We have now calculated the formation energy, net spin moment per atom outside the frozen 4f shells and volume per atom for 13 crystals of three elements, using PBE in VASP 6.6.1, and the results are collected in the table. The mean atomic mass needs no calculation, since the formula fixes it.

```
crystal     structure  formation energy (eV/atom)  mean atomic mass (u)  net moment per atom, without frozen 4f (μB)  volume per atom (Å³)
Er3Mg2Cr13       R-3m                        0.34                  68.1                                          0.0                 15.10
Ho2Cr3C6         Cmmm                        0.23                  50.7                                          0.0                 10.48
Er2Fe17C         C2/m                       -0.05                  64.8                                          1.9                 12.89
Tb8Fe5B12        Immm                       -0.17                  67.2                                          0.0                 13.85
PrMn2C2          Fddd                       -0.18                  55.0                                          0.1                 12.21
NdMn2B2          Fddd                       -0.22                  55.1                                          0.5                 13.52
SmFe6Ge6         Cmcm                       -0.26                  70.9                                          0.9                 14.40
ErCo12B6         R-3m                       -0.35                  49.4                                          0.4                  9.85
Er3Al2Co6       Im-3m                       -0.36                  82.7                                          0.4                 15.67
Ho7In13Ni4       P4/m                       -0.39                 120.1                                          0.0                 23.18
Sm3Mn4Si4        Immm                       -0.45                  71.2                                          0.0                 17.81
NdAl4Ni          Cmcm                       -0.55                  51.8                                          0.0                 17.99
Dy2FeSi2         C2/m                       -0.70                  87.4                                          0.0                 18.86
```

At the top end of the volume per atom column is Ho7In13Ni4 (23.18 Å³), and at the bottom end is ErCo12B6 (9.85 Å³). On the whole, the mean atomic mass follows the volume per atom upward, although some crystals may not fit the trend. Compare NdAl4Ni with Tb8Fe5B12. The volume per atom is larger for NdAl4Ni (17.99 Å³ against 13.85 Å³), but the mean atomic mass of NdAl4Ni is lower (51.8 u against 67.2 u). If we take only the 3 crystals that contain carbon, their mean volume per atom is 11.86 Å³, while the rest of the table averages 16.02 Å³.